For this comparison I took 8 crystals that contain aluminium and calculated their bulk modulus, shear modulus and formation energy with LDA, using Quantum ESPRESSO.

| crystal | bulk modulus (GPa) | shear modulus (GPa) | formation energy (eV/atom) |
|---|---|---|---|
| Sc3AlPb (Pm-3m) | 54.1 | 32 | 0.056 |
| Al4Sb3As (P3m1) | 59.9 | 31 | -0.197 |
| AlAs (wurtzite) | 75.8 | 40 | -0.464 |
| AlCuGe (half-Heusler) | 98.4 | 10 | 0.067 |
| Y2Al3GaN6 (P3m1) | 219.8 | 113 | -1.340 |
| YScAl2N4 (P2/m) | 224.9 | 135 | -1.726 |
| Al3GaIn2N6 (P3m1) | 234.7 | 151 | -0.762 |
| NbAlO4 (C2/c) | 255.1 | 110 | -3.183 |

AlCuGe has the highest formation energy here (0.067 eV/atom), while NbAlO4 sits at the other end with -3.183 eV/atom. I see a general tendency for the bulk modulus to be lower when the formation energy is higher. It is a tendency, not a law. The tendency does not hold for AlCuGe compared with Al4Sb3As. Although the formation energy of AlCuGe is higher (0.067 eV/atom against -0.197 eV/atom), its bulk modulus, 98.4 GPa, is higher than the 59.9 GPa of Al4Sb3As. Calculations like these cannot tell us whether all of these crystals can actually be made, and some of them exist only on paper.